The table below lists the Drude plasma energy, product of resistivity and mean free path and shear modulus of 9 crystals that contain ruthenium. All values were calculated with PBEsol in Quantum ESPRESSO.

| crystal | Drude plasma energy (eV) | resistivity × mean free path (×10⁻¹⁶ Ω m²) | shear modulus (GPa) |
|---|---|---|---|
| Al3NiRhRu (P4mm) | 4.4 | 16.4 | 112.20 |
| ZrRu (CsCl type) | 4.9 | 15.9 | 85.04 |
| LiGa2Ru (Heusler) | 6.7 | 8.6 | 47.76 |
| PdRuGe (half-Heusler) | 6.0 | 7.4 | 54.52 |
| AlGaRu2 (Heusler) | 7.1 | 6.0 | 111.17 |
| IrRu (WC type) | 8.2 | 5.0 | 183.55 |
| Pd3Ru (Cu3Au type) | 7.4 | 4.4 | 99.39 |
| PdRu3 (Cu3Au type) | 8.5 | 4.1 | 179.82 |
| PdRu (P4/mmm) | 7.9 | 4.0 | 127.97 |

In most cases, a higher Drude plasma energy goes together with a higher shear modulus. LiGa2Ru is an exception to this trend: its Drude plasma energy is higher than that of Al3NiRhRu (6.7 eV against 4.4 eV), yet its shear modulus is lower (47.76 GPa against 112.20 GPa). At the two ends of the range in shear modulus are IrRu, with 183.55 GPa, and LiGa2Ru, with 47.76 GPa.